Computed with PBEsol (VASP 6.6.1): density and volume per atom for 11 crystals that contain silicon. The mean atomic mass column is taken from the formula, not calculated.

| crystal | structure | density (g/cm³) | mean atomic mass (u) | volume per atom (Å³) |
|---|---|---|---|---|
| Li2BeSiO4 | C222_1 | 2.63 | 14.37 | 9.072 |
| Si3Sb4 | P6_3/m | 4.31 | 81.61 | 31.434 |
| MnSi2 | I4/mcm | 5.03 | 37.04 | 12.222 |
| Si3Sn3N8 | R3 | 5.39 | 39.46 | 12.146 |
| HfZnSi2O7 | C2 | 5.42 | 37.46 | 11.485 |
| SiGeSn2Se8 | P-1 | 5.50 | 80.83 | 24.396 |
| VW2Si6 | Immm | 8.27 | 65.24 | 13.102 |
| Hf2TiTaSi4 | Pm | 9.22 | 87.27 | 15.715 |
| TaWSi4 | F222 | 9.50 | 79.52 | 13.894 |
| Ta2SiN | P4/mmm | 12.33 | 101.00 | 13.598 |
| Pt2SiGe | P2_1/m | 13.10 | 122.72 | 15.557 |

At 31.434 Å³, the volume per atom of Si3Sb4 is the largest here. The volume per atom of Li2BeSiO4, 9.072 Å³, is the smallest. A larger volume per atom usually goes with a higher mean atomic mass. Si3Sb4 and Pt2SiGe go against this: Si3Sb4 has the larger volume per atom (31.434 Å³ vs 15.557 Å³), yet its mean atomic mass is lower (81.61 u vs 122.72 u).

Whether every crystal here can actually be made is not something these calculations tell you. Some are purely hypothetical.